The following table contains calculated values of the maximum zone-centre phonon frequency without LO shift and Debye temperature for 17 crystals that contain silver. The calculations were performed in MACE with MACE-MPA-0.

```json
[
  {"crystal": "AgSn3", "structure": "P-6m2", "max. phonon at Γ, no LO shift (cm⁻¹)": 108, "elastic Debye temperature (K)": 78.58},
  {"crystal": "In2Ag8AuSb", "structure": "Amm2", "max. phonon at Γ, no LO shift (cm⁻¹)": 132, "elastic Debye temperature (K)": 156.96},
  {"crystal": "AgSnBi", "structure": "R-3m", "max. phonon at Γ, no LO shift (cm⁻¹)": 140, "elastic Debye temperature (K)": 104.87},
  {"crystal": "Ag3Pd", "structure": "Cu3Au type", "max. phonon at Γ, no LO shift (cm⁻¹)": 162, "elastic Debye temperature (K)": 242.30},
  {"crystal": "Cu3Ag3Sn2", "structure": "Pmm2", "max. phonon at Γ, no LO shift (cm⁻¹)": 165, "elastic Debye temperature (K)": 203.68},
  {"crystal": "AgMo3", "structure": "Pm-3n", "max. phonon at Γ, no LO shift (cm⁻¹)": 180, "elastic Debye temperature (K)": 333.33},
  {"crystal": "Cu4AgSn", "structure": "C2", "max. phonon at Γ, no LO shift (cm⁻¹)": 197, "elastic Debye temperature (K)": 240.23},
  {"crystal": "AgPt2IrMo4", "structure": "Pmm2", "max. phonon at Γ, no LO shift (cm⁻¹)": 216, "elastic Debye temperature (K)": 363.75},
  {"crystal": "Ga2AgAsSe2", "structure": "I-4m2", "max. phonon at Γ, no LO shift (cm⁻¹)": 242, "elastic Debye temperature (K)": 208.93},
  {"crystal": "Al3Cu3AgPt5", "structure": "P2/m", "max. phonon at Γ, no LO shift (cm⁻¹)": 263, "elastic Debye temperature (K)": 316.90},
  {"crystal": "AlCo2Ag", "structure": "P4/mmm", "max. phonon at Γ, no LO shift (cm⁻¹)": 275, "elastic Debye temperature (K)": 371.87},
  {"crystal": "GdAgS2", "structure": "R3m", "max. phonon at Γ, no LO shift (cm⁻¹)": 276, "elastic Debye temperature (K)": 145.96},
  {"crystal": "Al2CoAg", "structure": "P4/mmm", "max. phonon at Γ, no LO shift (cm⁻¹)": 344, "elastic Debye temperature (K)": 389.50},
  {"crystal": "LiAgIr2O6", "structure": "R3", "max. phonon at Γ, no LO shift (cm⁻¹)": 558, "elastic Debye temperature (K)": 368.45},
  {"crystal": "Ga2CuAgO4", "structure": "P-6m2", "max. phonon at Γ, no LO shift (cm⁻¹)": 660, "elastic Debye temperature (K)": 414.84},
  {"crystal": "TaNbAg2O6", "structure": "P4/m", "max. phonon at Γ, no LO shift (cm⁻¹)": 828, "elastic Debye temperature (K)": 456.41},
  {"crystal": "Zn2AgBO4", "structure": "I-42m", "max. phonon at Γ, no LO shift (cm⁻¹)": 828, "elastic Debye temperature (K)": 435.34}
]
```

The data indicate that maximum zone-centre phonon frequency without LO shift and Debye temperature tend to increase together. A higher maximum zone-centre phonon frequency without LO shift is mostly accompanied by a higher Debye temperature. The tendency is not followed by GdAgS2 and AgMo3. Here GdAgS2 has the higher maximum zone-centre phonon frequency without LO shift, 276 cm⁻¹ compared with 180 cm⁻¹, while its Debye temperature of 145.96 K is lower than the value of 333.33 K for AgMo3. A mean Debye temperature of 418.76 K is obtained for the 4 crystals that contain oxygen, against 242.84 K for all others.